For 10 crystals of space group P4/m that contain tin, the formation energy and volume per atom were calculated with PBE, using VASP 6.6.1. The results are collected in the table that follows. Mean atomic masses follow from the chemical formulas and are therefore not computed quantities.

| crystal | formation energy (eV/atom) | volume per atom (Å³) | mean atomic mass (u) |
|---|---|---|---|
| Sr2HfSnO6 | −2.81 | 13.9 | 57 |
| Dy7Fe4Sn13 | −0.42 | 23.6 | 121 |
| Sr2ZrSnO6 | −2.77 | 14.0 | 48 |
| Sr4ZrSn3O12 | −2.50 | 13.9 | 49 |
| Ca5Sm2Fe4Sn13 | −0.38 | 24.7 | 94 |
| Ca3Tb4Mn4Sn13 | −0.38 | 25.3 | 105 |
| Sr4Zr3SnO12 | −3.05 | 14.1 | 47 |
| Ca7Mn4Ga4Sn9 | −0.33 | 24.3 | 77 |
| Sr2TiSnO6 | −2.67 | 13.0 | 44 |
| Ca7Ni4Sn13 | −0.50 | 24.5 | 86 |

The largest volume per atom in the table belongs to Ca3Tb4Mn4Sn13 (25.3 Å³), the smallest to Sr2TiSnO6 (13.0 Å³). Broadly speaking, mean atomic mass and volume per atom increase together in this table. The tendency does not hold everywhere. For Sr2HfSnO6, the mean atomic mass is 57 u, above the 47 u of Sr4Zr3SnO12, but the volume per atom of Sr2HfSnO6, 13.9 Å³, is smaller than that of Sr4Zr3SnO12, 14.1 Å³. One more counterexample is found in Dy7Fe4Sn13 and Ca5Sm2Fe4Sn13. Even though Dy7Fe4Sn13 has the higher mean atomic mass of the two (121 u versus 94 u), the volume per atom of Dy7Fe4Sn13 is smaller, at 23.6 Å³ compared with 24.7 Å³. Volumes obtained with PBE tend to be a little larger than measured ones, so the corresponding densities are somewhat low.